The table lists the minimum direct gap and effective electron mass of 15 crystals of two elements. All values were calculated with PBEsol+D3(BJ) in GPAW 26.7.0.

\begin{tabular}{lrrr}
\hline
crystal & structure & minimum direct gap (eV) & electron mass (mₑ) \\
\hline
ZnTe & zinc blende & 1.444 & 0.093 \\
Al2Se3 & R3 & 1.293 & 0.178 \\
MgSe & zinc blende & 2.663 & 0.188 \\
ZnO & rock salt & 2.478 & 0.194 \\
Al2Te3 & R3 & 0.917 & 0.274 \\
GaP & zinc blende & 1.868 & 0.313 \\
Mg3P2 & P-3m1 & 1.952 & 0.329 \\
B6O & R-3m & 1.882 & 0.336 \\
CdF2 & fluorite & 3.405 & 0.371 \\
Al2S3 & R3 & 2.040 & 0.427 \\
SrF2 & fluorite & 7.079 & 0.507 \\
NaF & rock salt & 6.412 & 0.547 \\
CaI2 & Pnnm & 3.185 & 0.607 \\
BaCl2 & Pnma & 4.763 & 0.652 \\
CaCl2 & Pnnm & 5.329 & 0.878 \\
\hline
\end{tabular}

Of all entries, the minimum direct gap of SrF2 is largest (7.079 eV). That of Al2Te3 is smallest (0.917 eV). On the whole, the effective electron mass is larger in crystals whose minimum direct gap is larger. The trend is not without exceptions. MgSe is an exception. Its minimum direct gap is larger than that of B6O (2.663 eV against 1.882 eV). Yet its effective electron mass, 0.188 mₑ, is smaller than that of B6O, 0.336 mₑ. The crystals that contain fluorine number 3. A mean minimum direct gap of 5.632 eV is found for them, against 2.485 eV for the rest.